### Crystals that contain molybdenum and their mean nearest-neighbour distance, formation energy and Fermi velocity

For 11 crystals that contain molybdenum, we calculated the mean nearest-neighbour distance, formation energy and Fermi velocity with r2SCAN as implemented in the unnamed code. The mean atomic mass follows from the formula alone and does not come from the calculations.

```
crystal  structure  mean nearest-neighbour distance (Å)  formation energy (eV/atom)  mean atomic mass (u)  mean Fermi velocity (×10⁵ m/s)
WMo3          P2/m                               2.7290                        0.00                   118                             7.7
Rh2WMo      P4/mmm                               2.7313                       -0.17                   121                             7.4
NbMo3         Immm                               2.7416                       -0.09                    95                             7.4
NbMoN2       P-3m1                               2.1919                       -0.81                    54                             6.1
MoS3     ReO3 type                               2.3319                       -0.05                    48                             5.5
HfMoN2      P4/mmm                               2.2079                       -1.03                    76                             4.9
NbMoN2       P-6m2                               2.1947                       -0.84                    54                             4.8
NaMoSO         R3m                               2.2795                       -1.24                    42                             4.7
RuMo2       I4/mmm                               2.6684                        0.22                    98                             4.3
TiMo2    CdI2 type                               2.6926                       -0.12                    80                             4.1
Ti2PtMo    Heusler                               2.7096                       -0.71                    97                             3.5
```

NbMo3 shows the largest mean nearest-neighbour distance, 2.7416 Å. At the other end, NbMoN2 (P-3m1) has the smallest mean nearest-neighbour distance, 2.1919 Å. In most cases, the crystals with the larger mean nearest-neighbour distance also have the higher mean atomic mass. NaMoSO and NbMoN2 (P-3m1) run against this tendency. NaMoSO has the larger mean nearest-neighbour distance of the two (2.2795 Å against 2.1919 Å), yet its mean atomic mass is lower (42 u against 54 u).